## Calculated work function and density of states near the Fermi level of films with (001) faces

The table reports work function and density of states near the Fermi level for 12 films with (001) faces. These values were not measured but calculated, with r2SCAN in VASP. Prior to these calculations, the structures were relaxed with PBEsol.

```
crystal	crystal structure	film	work function (eV)	DOS within 0.2 eV of the Fermi level (states/eV per atom)
Ta(001)	bcc	14.8 Å	3.806	0.913
TiPt(001)	Pmma	19.3 Å	3.898	0.869
LaSi(001)	–	12 Å, La at the surface	3.216	0.805
Ti2FeS4(001)	C2/m	5.1 Å	5.236	0.608
CoNiSiGe(001)	P2_1/m	5.8 Å	4.506	0.538
Al2Cu(001)	P2/m	6.6 Å	4.327	0.478
TiAl2(001)	I4_1/amd	18.1 Å	4.350	0.398
NiRuGe2(001)	P2_1/m	12.6 Å	4.605	0.367
LaC2(001)	I4/mmm	6.5 Å	3.928	0.305
Pt2Ge3(001)	Pnma	9.3 Å	4.726	0.305
HfN(001)	rock salt	11.2 Å	2.106	0.297
Ti3CN2(001)	Immm	4.5 Å	3.049	0.289
```

The highest density of states near the Fermi level in the table is found for Ta(001) (0.913 states/eV per atom), and the lowest density of states near the Fermi level for Ti3CN2(001) (0.289 states/eV per atom). For the crystals considered here, density of states near the Fermi level and work function vary largely independently of each other.